**Maximum atomic spin moment and maximum gap near the Fermi level for point defects in crystals that contain oxygen**

The table lists 8 point defects in crystals that contain oxygen. For each, it gives the maximum atomic spin moment and maximum gap near the Fermi level. The values were calculated with RPBE in SIESTA. Before these calculations, the structures were relaxed with PBEsol.

<table>
<tr><th>crystal</th><th>crystal structure</th><th>defect</th><th>max. spin moment of an atom (μB)</th><th>max. gap near the Fermi level (eV)</th></tr>
<tr><td>MnNiO3</td><td>R-3</td><td>Ni vacancy, cell of 39 atoms</td><td>2.54</td><td>0.662</td></tr>
<tr><td>MgZnO2</td><td>P3m1</td><td>Ni-doped, cell of 36 atoms</td><td>1.58</td><td>0.914</td></tr>
<tr><td>NiO</td><td>R-3m</td><td>F interstitial, cell of 29 atoms</td><td>1.39</td><td>0.222</td></tr>
<tr><td>Al3InO6</td><td>Cm</td><td>Al vacancy (site 1 of 3), cell of 29 atoms</td><td>0.68</td><td>2.744</td></tr>
<tr><td>YNbO4</td><td>P2/c</td><td>W-doped, cell of 24 atoms</td><td>0.63</td><td>2.980</td></tr>
<tr><td>Al2O3</td><td>R-3c</td><td>Al vacancy, cell of 39 atoms</td><td>0.41</td><td>5.783</td></tr>
<tr><td>ZrO2</td><td>P4_2/nmc</td><td>Cu-doped, cell of 24 atoms</td><td>0.36</td><td>3.017</td></tr>
<tr><td>Li2TaNbO6</td><td>R3</td><td>Hf-doped, cell of 40 atoms</td><td>0.11</td><td>3.425</td></tr>
</table>

Maximum gap near the Fermi level and maximum atomic spin moment tended to move in opposite directions. A larger maximum gap near the Fermi level usually came with a smaller maximum atomic spin moment. An exception appeared with the Ni vacancy in MnNiO3. Its maximum gap near the Fermi level of 0.662 eV exceeded the 0.222 eV of the F interstitial in NiO. Its maximum atomic spin moment of 2.54 μB was nonetheless larger than that of the F interstitial in NiO, which was 1.39 μB. The Al vacancy in Al2O3 had the largest maximum gap near the Fermi level in the table, 5.783 eV. The F interstitial in NiO had the smallest, 0.222 eV.